### Computed values of band gaps for crystals that contain sodium

Calculations with LDA in SIESTA gave the band gaps of 13 crystals that contain sodium, which are collected in this table. Structural relaxation had been done beforehand with PBEsol. No calculation was needed for the mean atomic mass, which followed from the formula.

| crystal | mean atomic mass (u) | band gap (eV) |
|---|---|---|
| NaPN2 (I-42d) | 20 | 4.501 |
| Na2SnPCO7 (P2_1/m) | 27 | 0.000 |
| Na6MnCl8 (Fm-3m) | 32 | 2.156 |
| NaNbO3 (Pnma) | 33 | 1.901 |
| Na2SnSbCO7 (P2_1/m) | 34 | 0.000 |
| NaInFe4O8 (F-43m) | 35 | 0.000 |
| NaMoO2 (R-3m) | 38 | 0.000 |
| NaLiTaNbO6 (C2) | 40 | 3.826 |
| Na4Cr4As3P (Pmm2) | 46 | 0.000 |
| NaAgCl2 (R-3m) | 50 | 2.464 |
| NaSr3IrO6 (R-3c) | 52 | 0.000 |
| Na2Cd3S4 (P-43m) | 57 | 1.306 |
| Na2Ga2Te3Se (Fmm2) | 81 | 0.292 |

The band gaps did not follow the mean atomic masses in any clear way.